We calculate the Young's modulus, formation energy and elastic constant C33 of 17 crystals of four elements with PBEsol in the unnamed code, and the following table reports the results. The mean atomic mass does not come from the calculations. It follows directly from the formula.

| crystal | Young's modulus (GPa) | mean atomic mass (u) | formation energy (eV/atom) | C33 (GPa) |
|---|---|---|---|---|
| WMoGeC (P3m1) | 407 | 91.1 | −0.0019 | 520.78 |
| TiZnCo6C2 (P4/mmm) | 308 | 49.1 | −0.2068 | 467.84 |
| YSc2AlN4 (I4/mmm) | 342 | 32.7 | −1.6565 | 438.22 |
| AlGa3InN5 (R3m) | 230 | 42.1 | −0.5779 | 374.35 |
| TaAlCoRh (P4mm) | 272 | 92.4 | −0.5992 | 336.03 |
| Ti2TaNbRu4 (P4/mmm) | 207 | 96.7 | −0.4969 | 325.85 |
| NiPd2IrGe2 (P4/nmm) | 117 | 101.5 | −0.3506 | 307.42 |
| Ba2SnPbO6 (P4/mmm) | 198 | 69.7 | −2.0173 | 248.97 |
| Ti2Pt2SiGe (P-4m2) | 182 | 97.8 | −0.9428 | 234.16 |
| InBAsP (R3m) | 116 | 57.9 | 0.1328 | 216.67 |
| Li2NbBiO6 (R-3) | 193 | 41.2 | −1.9242 | 207.19 |
| CaPb3Se2S2 (P4/mmm) | 78 | 110.5 | −0.9270 | 139.02 |
| AlIn2AsP2 (P3m1) | 87 | 65.6 | −0.2750 | 131.13 |
| CaCoNiSn2 (I-4m2) | 58 | 79.0 | −0.2889 | 128.01 |
| KLaZrO4 (P4/nmm) | 108 | 47.6 | −3.1043 | 125.88 |
| Zn2Cd4SeS5 (P3m1) | 54 | 68.3 | −0.6557 | 113.94 |
| In2CuSbSe2 (I-4m2) | 53 | 95.5 | −0.2417 | 64.74 |

On the whole, the Young's modulus grows with the elastic constant C33, although the trend admits exceptions. Compare NiPd2IrGe2 with Li2NbBiO6. The elastic constant C33 of NiPd2IrGe2 is higher (307.42 GPa against 207.19 GPa), while its Young's modulus is lower (117 GPa against 193 GPa). A comparison of CaPb3Se2S2 with KLaZrO4 gives one more exception. The elastic constant C33 is higher for CaPb3Se2S2 (139.02 GPa) than for KLaZrO4 (125.88 GPa), but the Young's modulus is lower for CaPb3Se2S2 (78 GPa) than for KLaZrO4 (108 GPa). The mean elastic constant C33 is 105.90 GPa among the 3 crystals that contain selenium and 290.18 GPa among the others. For the elastic constant C33, WMoGeC marks the upper end of the table at 520.78 GPa, and In2CuSbSe2 marks the lower end at 64.74 GPa.